This brief covers 18 films with (11-20) faces that contain oxygen. Their ionisation energy, electron affinity and band gap, as listed in the table, were calculated with LDA in SIESTA 5.4.2. All calculations start from geometries previously relaxed with PBE.

| crystal | crystal structure | film | ionisation energy (eV) | electron affinity (eV) | band gap (eV) |
|---|---|---|---|---|---|
| MgZnO2(11-20) | R-3m | 7.6 Å | 4.85 | 3.983 | 0.9 |
| HfAl2PbO6(11-20) | P-3m1 | 7.0 Å | 4.97 | 3.188 | 1.8 |
| Li2IrReO6(11-20) | R-3 | 5.1 Å | 5.27 | 4.937 | 0.3 |
| MgO(11-20) | P6_3/mmc | 5.3 Å | 5.53 | 2.427 | 3.1 |
| KCaCO3F(11-20) | P-6m2 | 7.7 Å | 5.79 | 1.813 | 4.0 |
| InGaZnO4(11-20) | R3m | 5.0 Å | 6.19 | 5.099 | 1.1 |
| MgGaInO4(11-20) | R3m | 6.8 Å | 6.31 | 4.728 | 1.6 |
| LiTaO3(11-20) | R3c | 5.2 Å | 6.50 | 2.791 | 3.7 |
| LiNbO3(11-20) | R3c | 5.2 Å | 6.52 | 3.097 | 3.4 |
| YAlO3(11-20) | – | 11 Å, O at the surface | 6.72 | 2.769 | 4.0 |
| ScInO3(11-20) | R3c | 5.5 Å | 6.74 | 4.887 | 1.9 |
| ZnSnO3(11-20) | R3c | 5.4 Å | 6.86 | 5.766 | 1.1 |
| ScAlO3(11-20) | R3c | 10.2 Å | 6.97 | 3.203 | 3.8 |
| Y2Al2SeO5(11-20) | – | 11 Å, Se at the surface | 7.07 | 4.507 | 2.6 |
| LiBiO3(11-20) | R-3c | 5.5 Å | 7.12 | 6.896 | 0.2 |
| Li2NbBiO6(11-20) | R-3 | 10.5 Å | 7.33 | 6.640 | 0.7 |
| ZnGeO3(11-20) | R-3 | 5.0 Å | 7.37 | 5.478 | 1.9 |
| Y2Al2SO5(11-20) | – | 11 Å, S at the surface | 7.37 | 4.352 | 3.0 |

A larger electron affinity is, for the most part, accompanied by a smaller band gap. The tendency does not hold for ZnGeO3(11-20) and MgZnO2(11-20). Although ZnGeO3(11-20) has a larger electron affinity (5.478 eV, against 3.983 eV for MgZnO2(11-20)), its band gap of 1.9 eV is larger than the 0.9 eV of MgZnO2(11-20). A further exception concerns ZnSnO3(11-20) and Li2IrReO6(11-20). ZnSnO3(11-20) has the larger electron affinity (5.766 eV against 4.937 eV), yet its band gap (1.1 eV) is larger than that of Li2IrReO6(11-20) (0.3 eV).